The density of states near the Fermi level, density and lattice parameter c given here for 6 crystals with the hcp structure are calculated values (rev-vdW-DF2, VASP).

```
crystal  DOS within 0.2 eV of the Fermi level (states/eV per atom)  density (g/cm³)  c (Å)
Pb                                                           0.567            11.16  5.896
Mg                                                           0.379             1.78  5.163
Ag                                                           0.287            10.38  4.746
Pt                                                           1.914            20.89  4.746
Rh                                                           1.670            12.35  4.359
Be                                                           0.067             1.89  3.556
```

The highest density in the table is found for Pt, with 20.89 g/cm³. The lowest density is that of Mg, with 1.78 g/cm³. For most pairs of crystals in the table, the one with the higher density of states near the Fermi level also has the higher density. Although the density of states near the Fermi level of Mg (0.379 states/eV per atom) is higher than that of Ag (0.287 states/eV per atom), the density of Mg (1.78 g/cm³) is lower than that of Ag (10.38 g/cm³).